The following table gives electron affinity and band gap for 8 films with (001) faces. The values were obtained with r2SCAN, as implemented in VASP 6.6.1.

```
crystal,crystal structure,film,electron affinity (eV),band gap (eV)
TaVO5(001),P2_1/m,12.4 Å,5.360,0.8
MgTe(001),rock salt,11.9 Å,4.025,1.3
AgCl(001),–,"8 Å, Ag at the surface",4.037,1.5
PbS(001),rock salt,11.8 Å,2.885,1.8
Na3SbS4(001),I-43m,10.7 Å,3.956,2.6
ScGaO3(001),Pnma,7.5 Å,3.385,3.4
NaMgF3(001),Pnma,8.0 Å,1.656,6.8
NaBF4(001),Cmcm,10.4 Å,0.886,8.9
```

The band gap and the electron affinity tend to run in opposite directions: a larger band gap usually comes with a smaller electron affinity. AgCl(001) does not follow this tendency: its band gap is larger than that of MgTe(001) (1.5 eV compared with 1.3 eV), yet its electron affinity is larger (4.037 eV compared with 4.025 eV). Averaged over the 3 crystals that contain sodium, the band gap is 6.1 eV, compared with 1.8 eV for the rest.